## Crystals of space group Fmmm: calculated volume per atom and density of states near the Fermi level

Collected here are the volume per atom and density of states near the Fermi level of 14 crystals of space group Fmmm. None of the values is taken from experiment, since each was obtained in a PBE calculation with VASP.

| crystal | volume per atom (Å³) | DOS within 0.2 eV of the Fermi level (states/eV per atom) |
|---|---|---|
| Ta2Mo | 17.4 | 0.915 |
| TiMo4 | 15.9 | 0.825 |
| ZrTi2Sn2Pb2 | 23.3 | 0.810 |
| Fe2Co | 11.5 | 0.664 |
| AgMo4 | 16.2 | 0.653 |
| TiW6 | 16.2 | 0.620 |
| FePtB | 11.1 | 0.608 |
| Ta2W3 | 16.9 | 0.593 |
| W3Mo4 | 16.0 | 0.570 |
| AlCuIr | 14.2 | 0.491 |
| GeSn | 24.1 | 0.401 |
| VMo2Si6 | 13.4 | 0.353 |
| TaW2Si6 | 14.0 | 0.266 |
| InTlAsBr | 31.3 | 0.163 |

Comparing the density of states near the Fermi level with the volume per atom, we find no consistent pattern in these data. Within the table, InTlAsBr has the largest volume per atom, at 31.3 Å³, while FePtB has the smallest, at 11.1 Å³.